This entry records the densities of 14 crystals of space group Pmma. The values came from PBEsol calculations run in VASP 6.6.1. Mean atomic mass was not a result of the runs. It was worked out from each formula.

\begin{tabular}{lrr}
\hline
crystal & density (g/cm³) & mean atomic mass (u) \\
\hline
Pt2SiGe & 13.56 & 122.72 \\
InAu3O2 & 10.96 & 122.95 \\
ZrHfN2 & 10.69 & 74.43 \\
In2AgAu & 10.13 & 133.62 \\
CuAg & 10.11 & 85.71 \\
LaGeNO2 & 7.53 & 51.51 \\
TiIn & 7.26 & 81.34 \\
SnPb & 7.11 & 162.95 \\
MgZnCd2O4 & 6.77 & 47.31 \\
LaYAl2O6 & 6.00 & 37.78 \\
TaNbO4F2 & 5.16 & 46.98 \\
ScAl2GaO6 & 4.69 & 26.46 \\
LiZn & 4.18 & 36.16 \\
S & 2.86 & 32.06 \\
\hline
\end{tabular}

The highest density in the table was found for Pt2SiGe, at 13.56 g/cm³. The lowest density was that of S, at 2.86 g/cm³. A higher density tended to go with a higher mean atomic mass in this table. One case ran the other way: ZrHfN2, with the higher density (10.69 g/cm³ against 7.11 g/cm³ for SnPb), had a mean atomic mass of 74.43 u, lower than the 162.95 u of SnPb. Why SnPb was less dense than ZrHfN2 despite heavier atoms: each atom took up more room (38.1 Å³ against 11.6 Å³). With density equal to mean atomic mass over volume per atom, this was the full explanation.